### Calculated density of states near the Fermi level, change in volume per atom and distance to the site's neighbours of point defects in crystals that contain lithium

Each of the 9 point defects in crystals that contain lithium below appears with its density of states near the Fermi level, change in volume per atom and distance to the site's neighbours. The values come from calculations with PBEsol in GPAW 26.7.0.

```
crystal     crystal structure                      defect  DOS within 0.4 eV of the Fermi level (states/eV per atom)  change in volume (%)  mean distance to neighbours (Å)
LiB3C3                   Amm2  Cl-doped, cell of 28 atoms                                                       0.26                 5.261                            2.006
LiCd                    Fd-3m                    12.5% Hg                                                       0.30                -0.128                            2.851
Li                        hcp   W-doped, cell of 48 atoms                                                       0.51                -3.525                            2.859
LiCdSn               P6_3/mmc                    8.33% Zn                                                       0.29                -1.111                            2.610
LiCo6P4                 P-6m2                      25% Te                                                       0.62                 9.390                            2.456
Li2InAg                 F-43m  Ni-doped, cell of 32 atoms                                                       0.34                -2.014                            2.677
Li6Tl5Cd                 P3m1                    16.7% Al                                                       0.33                 0.952                            2.979
Li4CuAgBi2                R3m                    12.5% Sn                                                       0.09                -1.581                            2.968
Li2Ga                    Cmcm  Zn-doped, cell of 36 atoms                                                       0.26                -0.012                            2.892
```

We find no clear connection between the distance to the site's neighbours and the density of states near the Fermi level among these crystals. The distance to the site's neighbours hardly separates W-doped Li from Zn-doped Li2Ga, at 2.859 Å and 2.892 Å, while the density of states near the Fermi level does, at 0.51 states/eV per atom and 0.26 states/eV per atom.